Calculated distance to the site's neighbours, change in volume per atom and maximum gap near the Fermi level of point defects in crystals that contain oxygen

We calculate the distance to the site's neighbours, change in volume per atom and maximum gap near the Fermi level of 6 point defects in crystals that contain oxygen with r2SCAN+rVV10+SOC, using the unnamed code, and collect the results in the table below.

\begin{tabular}{lrrrrr}
\hline
crystal & crystal structure & defect & mean distance to neighbours (Å) & change in volume (\%) & max. gap near the Fermi level (eV) \\
\hline
TiO2 & I4\_1/amd & 5.56\% Pd & 1.9770 & 0.252 & 1.97 \\
PbO & P6\_3mc & Sb-doped, cell of 32 atoms & 2.0704 & -1.231 & 1.45 \\
NbAlO4 & C2/m & 25\% Ga & 1.9664 & 1.459 & 4.02 \\
PbO2 & Pa-3 & 25\% Ge & 1.9246 & -9.034 & 1.46 \\
ZnO & zinc blende & 12.5\% Pb & 2.2453 & 8.038 & 1.03 \\
GaAgO2 & R-3m & Pb-doped, cell of 52 atoms & 2.1950 & 3.006 & 0.68 \\
\hline
\end{tabular}

The distance to the site's neighbours is largest for ZnO with 12.5% Pb, at 2.2453 Å, and smallest for PbO2 with 25% Ge, at 1.9246 Å. You can see a tendency for the change in volume per atom to be larger where the distance to the site's neighbours is larger. Sb-doped PbO does not fit this tendency: its distance to the site's neighbours is larger than that of NbAlO4 with 25% Ga (2.0704 Å against 1.9664 Å), yet its change in volume per atom is smaller, -1.231 % against 1.459 %.